**Band gaps across crystals that contain selenium**

The rows hold 20 crystals that contain selenium. Their band gaps are calculated values, obtained with PBEsol0 in VASP 6.6.1. The structures were relaxed beforehand with PBEsol. The mean atomic masses need no calculation. The formulas fix them.

| crystal | structure | mean atomic mass (u) | band gap (eV) |
|---|---|---|---|
| Si3GeSeN4O | P1 | 30.8 | 5.6 |
| Si3GeP4SeO | P1 | 37.6 | 2.1 |
| Mg2SeS | P-4m2 | 39.9 | 4.4 |
| MgZnSeS | P3m1 | 50.2 | 3.7 |
| MgZnSeS | I2_12_12_1 | 50.2 | 3.9 |
| Si3GeAs4SeO | P1 | 55.2 | 1.6 |
| MgZn3Se2S2 | Fmm2 | 55.3 | 3.6 |
| Zn2SeS | Cm | 60.4 | 3.4 |
| AlGaP2Se8 | C2 | 65.9 | 2.4 |
| ScAgSeS | Cc | 66.0 | 3.2 |
| Zn5TeSe2S2 | I-4m2 | 67.7 | 2.8 |
| Mg3Te2Se | Immm | 67.8 | 1.8 |
| NaAgSe | P4/nmm | 69.9 | 1.8 |
| CdAg2GeSe4 | P1 | 89.6 | 1.3 |
| CdAg2GeSe4 | Aem2 | 89.6 | 1.4 |
| Sb4SeS3I4 | Pm | 97.5 | 2.4 |
| Ta3NbSe10 | Cm | 101.8 | 0.0 |
| Cd3HgTe3Se | R3m | 124.9 | 1.3 |
| Hg2SeS | P-4m2 | 128.1 | 0.8 |
| HgSe | zinc blende | 139.8 | 0.8 |

Crystals with a larger band gap tend to have a lower mean atomic mass. Exceptions exist. Take MgZn3Se2S2: its band gap, 3.6 eV, is larger than that of Si3GeP4SeO, 2.1 eV. Yet its mean atomic mass, 55.3 u, is higher than that of Si3GeP4SeO, 37.6 u. The mean band gap is 1.0 eV for the 3 crystals that contain mercury, and 2.7 eV for the rest.